The transverse speed of sound, elastic constant C13, elastic constant C12 and elastic constant C33 shown here were obtained from MACE-MPA-0 calculations in MACE for 10 crystals that contain oxygen.

| crystal | structure | transverse speed of sound (km/s) | C13 (GPa) | C12 (GPa) | C33 (GPa) |
|---|---|---|---|---|---|
| ZnAu2O4 | I4_1/amd | 1.7 | 37 | 47 | 54.2 |
| Zn5Cd2O7 | R3m | 2.3 | 79 | 82 | 198.3 |
| Sc2TiBiO6 | R3 | 2.9 | 91 | 124 | 181.4 |
| MgZn2O3 | P6_3mc | 3.0 | 91 | 109 | 184.2 |
| SrSn2PbO6 | P4/mmm | 3.3 | 80 | 80 | 262.9 |
| GaCuSiSnO6 | R3 | 3.3 | 87 | 172 | 220.8 |
| LaTaSi2O8 | I-4m2 | 3.5 | 124 | 57 | 414.4 |
| MgHfO3 | R3c | 3.5 | 102 | 109 | 266.6 |
| LuNbSi2O8 | I-4m2 | 4.0 | 132 | 64 | 450.2 |
| Mg4CdO5 | R-3m | 4.4 | 76 | 83 | 293.7 |

I found that a higher elastic constant C33 usually went together with a higher transverse speed of sound. An exception to this was Zn5Cd2O7: its elastic constant C33 (198.3 GPa) was higher than that of Sc2TiBiO6 (181.4 GPa), but its transverse speed of sound (2.3 km/s) was lower than that of Sc2TiBiO6 (2.9 km/s). The highest transverse speed of sound in the table was found for Mg4CdO5, at 4.4 km/s, while the lowest transverse speed of sound was that of ZnAu2O4, at 1.7 km/s.